## Table of formation energy and lattice parameter a for crystals of space group P3m1 that contain sulfur

The following 19 crystals of space group P3m1 that contain sulfur were calculated with PBE+D3(BJ), using VASP 6.6.1. For each crystal the table shows the formation energy and lattice parameter a.

| crystal | formation energy (eV/atom) | a (Å) |
|---|---|---|
| Hf2W2Se3S5 | -0.9698 | 3.358 |
| TiReSe3S | -0.6205 | 3.359 |
| TiMo3SeS7 | -1.0199 | 3.198 |
| NbReSe2S2 | -0.6454 | 3.317 |
| Nb3VSe4S4 | -0.9512 | 3.332 |
| HfSnTe2S2 | -0.7288 | 3.793 |
| Ti2TeS3 | -1.1014 | 3.364 |
| Ge2Se3S | -0.1869 | 3.549 |
| Sb8Se3S | -0.1207 | 4.094 |
| V2Pt2Se7S | -0.5014 | 3.600 |
| ScTaTe2S2 | -0.9505 | 3.501 |
| V4Te3Se2S3 | -0.6221 | 3.298 |
| WMo3Se3S5 | -0.8592 | 3.196 |
| W3MoSe2S6 | -0.8570 | 3.183 |
| VSbS4 | -0.4968 | 3.468 |
| In2Se2S | -0.5262 | 3.915 |
| In8Se7S | -0.4880 | 4.019 |
| GaHgSeS | -0.1887 | 4.095 |
| CdHgS2 | -0.4284 | 4.172 |

The formation energy and the lattice parameter a tend to go together in this table: a higher formation energy usually comes with a larger lattice parameter a. Compare W3MoSe2S6 with Ti2TeS3. Although W3MoSe2S6 has the higher formation energy (-0.8570 eV/atom versus -1.1014 eV/atom), its lattice parameter a of 3.183 Å is smaller than the 3.364 Å of Ti2TeS3. V4Te3Se2S3 and ScTaTe2S2 do not follow the tendency either. Although the formation energy of V4Te3Se2S3 is higher (-0.6221 eV/atom versus -0.9505 eV/atom), V4Te3Se2S3 has a lattice parameter a that is smaller than that of ScTaTe2S2, 3.298 Å versus 3.501 Å.